# Numerical results for manganese-doped crystals: maximum atomic spin moment, distance to the site's neighbours and gap between filled and empty levels

This table contains 11 manganese-doped crystals. For each, the maximum atomic spin moment, distance to the site's neighbours and gap between filled and empty levels were calculated with r2SCAN in the unnamed plane-wave code.

```
crystal,crystal structure,defect,max. spin moment of an atom (μB),mean distance to neighbours (Å),gap between filled and empty levels (eV)
CaF2,fluorite,"Mn-doped, cell of 24 atoms",4.58,2.29,5.0
MgSe,zinc blende,"Mn-doped, cell of 54 atoms",4.47,2.55,2.9
ZnS,P6_3mc,"Mn-doped, cell of 36 atoms",4.32,2.39,2.3
BaSi2,Pnma,"Mn-doped, cell of 24 atoms",4.04,2.56,0.2
HgTe,zinc blende,"Mn-doped, cell of 32 atoms",4.48,2.74,0.0
CrCuS2,R3m,"Mn-doped, cell of 28 atoms",3.89,2.52,0.0
Ge,P4_32_12,"Mn-doped, cell of 48 atoms",3.83,2.52,0.0
AlN,zinc blende,"Mn-doped, cell of 54 atoms",3.39,1.97,0.0
Cu2ZnSnS4,I-42m,"Mn-doped, cell of 32 atoms",3.92,2.33,0.0
TaRuSb,half-Heusler,"Mn-doped, cell of 24 atoms",1.45,2.61,0.0
CoSi,P2_13,"Mn-doped, cell of 32 atoms",3.63,2.56,0.0
```

In this set, the distance to the site's neighbours does not follow the gap between filled and empty levels in any clear way. Of all entries, Mn-doped HgTe has the largest distance to the site's neighbours (2.74 Å) and Mn-doped AlN the smallest distance to the site's neighbours (1.97 Å).